For 6 crystals that contain fluorine, we calculated the minimum direct gaps with optB88-vdW in CP2K 2026.2, and the results are collected in the table below. Each structure had been relaxed with r2SCAN+D3(BJ) before the present calculations. The column of mean atomic masses follows from the composition alone and required no calculation.

| crystal | structure | mean atomic mass (u) | minimum direct gap (eV) |
|---|---|---|---|
| CaPbF4 | P4/nmm | 54 | 4.3 |
| BaPbF4 | P4/nmm | 70 | 4.2 |
| HgH4C3NF2 | P-1 | 27 | 2.5 |
| Na4SrTe2F2 | P4/mmm | 53 | 0.5 |
| SrPbF4 | P4/nmm | 62 | 4.3 |
| NbF5 | I4/m | 31 | 4.6 |

Comparing the minimum direct gap with the mean atomic mass across the table reveals no clear trend. At 4.6 eV, the minimum direct gap of NbF5 is the largest in the table. That of Na4SrTe2F2, 0.5 eV, is the smallest.